### Results for crystals of space group I4/mmm: volume per atom, formation energy and maximum atomic spin moment

Using VASP 6.6.1 at the PBE+U level, I obtained the volume per atom, formation energy and maximum atomic spin moment of 13 crystals of space group I4/mmm, as listed below.

```
crystal,volume per atom (Å³),formation energy (eV/atom),max. spin moment of an atom (μB)
GdMg8Ni4,17.68,-0.14,7.00
Li2Gd2Ga8Fe,18.12,-0.32,6.94
EuRh2SiP,17.44,-0.82,6.65
BaSr2Mn2O6,14.82,-2.61,3.83
Cs3Fe2F7,18.70,-2.80,3.77
Ba2Tl2FeO6,16.70,-1.89,3.66
Sr4VMn2O10,12.55,-2.73,3.45
Sr5Co2RuO10,13.96,-2.25,2.33
Rb3VF6,19.96,-3.14,1.90
K2NaNi2F7,14.26,-2.69,1.82
Li3Ni4O4F3,9.02,-2.05,1.75
Sr2CaV2O7,12.83,-2.96,0.96
Li2V2CdO7,10.50,-2.12,0.00
```

In most cases, the crystal with the larger volume per atom also has the larger maximum atomic spin moment. Not every pair follows this. For Rb3VF6 the volume per atom is 19.96 Å³ and for BaSr2Mn2O6 it is 14.82 Å³, so Rb3VF6 has the larger volume per atom, yet the maximum atomic spin moment of Rb3VF6, 1.90 μB, is smaller than that of BaSr2Mn2O6, 3.83 μB.

The mean maximum atomic spin moment is 1.58 μB among the 4 crystals that contain vanadium and 4.19 μB among the others. The maximum atomic spin moment ranges from 0.00 μB for Li2V2CdO7 up to 7.00 μB for GdMg8Ni4.